Table of maximum atomic spin moment, formation energy and band gap on the k-point mesh for crystals of space group P2_1/c that contain fluorine

This table gives calculated values of the maximum atomic spin moment, formation energy and band gap on the k-point mesh for 15 crystals of space group P2_1/c that contain fluorine, obtained with PBE+U in VASP 6.6.1. Gaps under 0.1 eV are given as zero.

| crystal | max. spin moment of an atom (μB) | formation energy (eV/atom) | gap on the k-point mesh (eV) |
|---|---|---|---|
| MnZn2CrF10 | 3.9 | -2.749 | 1.6 |
| CsLiCoF4 | 2.8 | -2.774 | 3.8 |
| VMnZn2F10 | 3.9 | -2.804 | 0.6 |
| LiFe3O2F6 | 4.3 | -2.500 | 2.6 |
| V2AgF8 | 1.6 | -2.735 | 0.0 |
| Na3NiF6 | 2.3 | -2.622 | 2.6 |
| LiCrF5 | 2.0 | -2.858 | 2.0 |
| In2NiF8 | 1.9 | -2.600 | 3.0 |
| TiMnCo2F10 | 4.7 | -2.937 | 1.6 |
| FeAu2F8 | 3.8 | -1.747 | 1.0 |
| LiNi3O2F6 | 1.9 | -1.896 | 0.0 |
| MnCu2F6 | 4.5 | -2.204 | 0.0 |
| MnZn2FeF10 | 4.4 | -2.640 | 2.3 |
| Na2VCuF6 | 1.9 | -2.746 | 2.3 |
| LiVF4 | 1.9 | -3.232 | 2.5 |

Here the band gap on the k-point mesh and the maximum atomic spin moment do not vary together in any recognizable way. Among the 5 crystals that contain manganese, the maximum atomic spin moment averages 4.3 μB, and among the others it averages 2.4 μB.